**Results for crystals of space group R3m: effective hole mass and effective electron mass**

The table below covers 13 crystals of space group R3m. Its columns give the effective hole mass and effective electron mass. None of these values was measured. They come from r2SCAN calculations in VASP. Before these calculations, the structures had been relaxed with PBE. No calculation is behind the mean atomic mass. You can read it off the formula.

```
crystal,hole mass (mₑ),mean atomic mass (u),electron mass (mₑ)
MgPb4Te2Se3,0.2,134.52,0.234
Ga5As2P3,0.2,59.14,0.093
AlIn4P5,0.2,64.11,0.096
Zn4CdSe4S,0.4,72.19,0.124
YSc2Al2N5,0.4,30.28,0.341
ZnPbTeSe,0.6,119.79,0.228
Zn4CdS5,0.6,53.42,0.187
Si4PbC5,0.6,37.96,0.370
ZnSiN2,0.6,30.37,0.238
Al2GaB2N5,0.7,21.53,0.411
Ge2SiN4,0.7,32.77,0.369
Mg5SeS4,0.8,32.87,0.262
CdPbS2,1.0,95.93,0.734
```

Crystals with a larger effective hole mass tend to have a larger effective electron mass as well. ZnPbTeSe and YSc2Al2N5 break the pattern. ZnPbTeSe has the larger effective hole mass, at 0.6 mₑ against 0.4 mₑ. Its effective electron mass, 0.228 mₑ, is smaller than the 0.341 mₑ of YSc2Al2N5. CdPbS2 has the largest effective electron mass in the table, at 0.734 mₑ. Ga5As2P3 has the smallest effective electron mass, at 0.093 mₑ.